Table of mean nearest-neighbour distance, ionisation energy and band gap for sheets that contain tellurium

The table below lists the mean nearest-neighbour distance, ionisation energy and band gap of 8 sheets that contain tellurium, calculated with PBEsol in GPAW.

```
crystal,mean nearest-neighbour distance (Å),ionisation energy (eV),band gap (eV)
PbBi2Te4,3.107,5.380,0.959
CdBiSbTe4,2.991,4.994,0.583
Pb4Te3Se,2.933,4.477,0.905
ZnTe,2.680,5.094,0.885
In12TeSe10S,2.625,5.954,1.689
Zr3TeS5,2.580,5.832,0.645
GeSn3TeSe4S3,2.572,5.811,0.308
W3Te4S2,2.536,4.911,1.321
```

The ionisation energy is highest for In12TeSe10S and lowest for Pb4Te3Se, with values of 5.954 eV and 4.477 eV. No clear connection between the ionisation energy and the mean nearest-neighbour distance can be seen among these crystals. For the 4 crystals in the table that contain sulfur, the mean ionisation energy comes to 5.627 eV. The remaining crystals have a mean of 4.986 eV.